For 16 point defects in crystals that contain nitrogen, the table reports the defect formation energy and maximum shift of a host atom. These are calculated values: VASP was used with PBEsol throughout.

| crystal | crystal structure | defect | defect formation energy (eV) | max. shift of a host atom (Å) |
|---|---|---|---|---|
| Al2PN | P3m1 | P interstitial, −2% biaxial strain in the (0001) plane, cell of 37 atoms | 1.734 | 1.7 |
| InN | rock salt | O interstitial, cell of 33 atoms | 0.269 | 0.7 |
| AlGaPN | P3m1 | N vacancy, cell of 35 atoms | 2.326 | 0.5 |
| LiH2N | I-4 | Li vacancy (4-fold site), cell of 31 atoms | 3.639 | 0.4 |
| MgSiN2 | P3m1 | Si vacancy, cell of 35 atoms | 7.460 | 0.4 |
| InAlN2 | P3m1 | N vacancy (next to 1 Al and 3 In), cell of 35 atoms | 1.922 | 0.2 |
| B2PN | Cm | B vacancy (site 2 of 6), cell of 23 atoms | 1.873 | 0.2 |
| Re2N | P6_3/mmc | N interstitial, cell of 25 atoms | 2.587 | 0.1 |
| Y2Sc2InN5 | Cm | In-on-Sc antisite (site 2 of 2), cell of 30 atoms | 4.302 | 0.1 |
| HfNb3N4 | P-6m2 | O interstitial, cell of 33 atoms | 1.257 | 0.1 |
| Hf2NbN3 | Immm | H interstitial, cell of 31 atoms | 1.483 | 0.1 |
| ZrWN2 | P-6 | Zr vacancy (6-fold site), cell of 35 atoms | 4.433 | 0.1 |
| Sc3Al2N5 | C2/m | Al-on-Sc antisite (site 1 of 2), cell of 30 atoms | 1.559 | 0.1 |
| ZrTiN2 | R-3m | Ti-on-Zr antisite, cell of 32 atoms | 0.138 | 0.1 |
| Al2GaN3 | P3m1 | Ga-on-Al antisite (site 1 of 2), cell of 24 atoms | 1.749 | 0.0 |
| ZrHfCN | P3m1 | C-on-N antisite, cell of 36 atoms | 2.338 | 0.0 |

Of all crystals in the table, the Si vacancy in MgSiN2 has the highest defect formation energy (7.460 eV) and the Ti-on-Zr antisite in ZrTiN2 the lowest (0.138 eV). Comparing the defect formation energy with the maximum shift of a host atom across the table, no clear pattern appears. The P interstitial in Al2PN and the Ga-on-Al antisite in Al2GaN3 are a useful pair to compare. Their defect formation energy is nearly equal, 1.734 eV and 1.749 eV, while the maximum shift of a host atom differs clearly, 1.7 Å and 0.0 Å. All defects are treated as neutral. Their energies refer to atoms exchanged with the pure elements.